# Crystals that contain sulfur: band gap and effective electron mass

What follows is a table of band gap and effective electron mass for 11 crystals that contain sulfur, computed with PBEsol in SIESTA 5.4.2. The mean atomic mass column did not need any calculation, since it comes straight from the chemical formula.

| crystal | band gap (eV) | electron mass (mₑ) | mean atomic mass (u) |
|---|---|---|---|
| Hf2SN2 (P6_3/mmc) | 0.75 | 0.4 | 83.4 |
| Cd6SeS5 (P3m1) | 0.83 | 0.1 | 76.1 |
| GaInSeS (Pm) | 0.82 | 0.3 | 73.9 |
| Zn2CdHgS4 (P-42m) | 1.07 | 0.1 | 71.5 |
| MgZn4HgS6 (R3m) | 1.09 | 0.2 | 56.6 |
| Mg4SnSe3S2 (R-3m) | 1.00 | 0.3 | 51.7 |
| KGaS2 (I-42d) | 2.58 | 0.4 | 43.2 |
| NaLi4Ag3S4 (P-43m) | 1.10 | 0.2 | 41.9 |
| Li2SnS2O (P1) | 1.39 | 0.4 | 35.5 |
| NaAgB2S4 (I422) | 1.54 | 0.3 | 35.1 |
| CuCSN (P6_3mc) | 1.89 | 0.8 | 30.4 |

On the whole, the band gap goes down as the mean atomic mass goes up: where the mean atomic mass is higher, the band gap is mostly smaller. The tendency does not hold for KGaS2 and Li2SnS2O. Although KGaS2 has a higher mean atomic mass (43.2 u against 35.5 u), its band gap (2.58 eV) is larger than that of Li2SnS2O (1.39 eV). If you separate out the 3 crystals that contain selenium, their mean band gap is 0.88 eV, compared with 1.43 eV for the rest. Expect PBEsol band gaps to be smaller than what is measured, as is usually the case. One caution: a calculation of this kind does not show that a crystal can be made. Some of the ones here exist only on paper.